**Calculated volume per atom and density for crystals of space group P6/mmm**

For 18 crystals of space group P6/mmm, volume per atom and density were computed using PBE in VASP, and the results are collected below. The mean atomic mass is not a calculated result. It follows directly from the formula.

```
crystal	volume per atom (Å³)	mean atomic mass (u)	density (g/cm³)
ScH2	12.1	16	2.15
BeAlS3	20.8	26	2.11
ZrC4	10.4	28	4.44
Si2As2O	17.0	44	4.33
Si4Se3	20.2	50	4.10
ZrP2	16.5	51	5.14
ZrS2	23.0	52	3.74
HfS4	25.4	61	4.01
ZrMo2C2	17.1	61	5.98
K5Au	69.3	65	1.57
ZnBe2Te2Se	23.5	70	4.92
RuBr4	29.2	84	4.79
Cd2S	23.7	86	6.00
Hf3Si2O	22.2	101	7.58
ZnCd3Te2	34.4	110	5.30
HfBr	25.4	129	8.46
PtTe2	23.6	150	10.54
La2Ta	28.1	153	9.03
```

Between K5Au (1.57 g/cm³) and PtTe2 (10.54 g/cm³) lies the whole spread of density in this table. A higher density tends to come with a higher mean atomic mass in this set.

ZrC4 and K5Au go against this: ZrC4 has the higher density (4.44 g/cm³ against 1.57 g/cm³), yet its mean atomic mass is lower, 28 u against 65 u. Density is mean atomic mass over volume per atom. For K5Au the atoms are heavier, but the volume per atom is 69.3 Å³ against 10.4 Å³ for ZrC4. This larger volume makes K5Au the less dense crystal.